**Values of ionisation energy, electron affinity and minimum direct gap obtained for films that contain lithium**

This section records the ionisation energy, electron affinity and minimum direct gap calculated for 10 films that contain lithium. All values came from PBE+D3 calculations carried out in CP2K. The structures used here had previously been relaxed with PBE.

| crystal | crystal structure | film | ionisation energy (eV) | electron affinity (eV) | minimum direct gap (eV) |
|---|---|---|---|---|---|
| LiGaAsI(11-20) | R3m | 8.3 Å | 5.088 | 3.7 | 1.37 |
| Li4SiGeS6(010) | Cm | 11.8 Å | 6.050 | 3.6 | 2.46 |
| NaLiAl2S4(11-20) | P3m1 | 9.6 Å | 5.834 | 3.6 | 2.24 |
| Na3Li3Sb2(11-20) | P3m1 | 7.6 Å | 3.350 | 2.7 | 0.67 |
| LiCuO(110) | I4/mmm | 12.0 Å | 3.933 | 2.4 | 1.62 |
| Li3P(11-20) | P6_3/mmc | 4.2 Å | 3.246 | 2.3 | 0.90 |
| LiMgH3(11-20) | R3c | 5.0 Å | 5.358 | 2.2 | 3.29 |
| CsLiBr2(100) | P4/nmm | 7.8 Å | 5.847 | 1.8 | 4.02 |
| Cs2LiCl3(110) | Cmcm | 8.4 Å | 5.228 | 0.9 | 4.33 |
| Li2O(111) | antifluorite | 16.0 Å | 4.115 | 0.8 | 3.34 |

A smaller electron affinity was usually found in the crystals whose minimum direct gap was larger. Compared with Li3P(11-20), Li4SiGeS6(010) had a larger minimum direct gap, 2.46 eV against 0.90 eV, and yet a larger electron affinity, 3.6 eV against 2.3 eV, contrary to the tendency.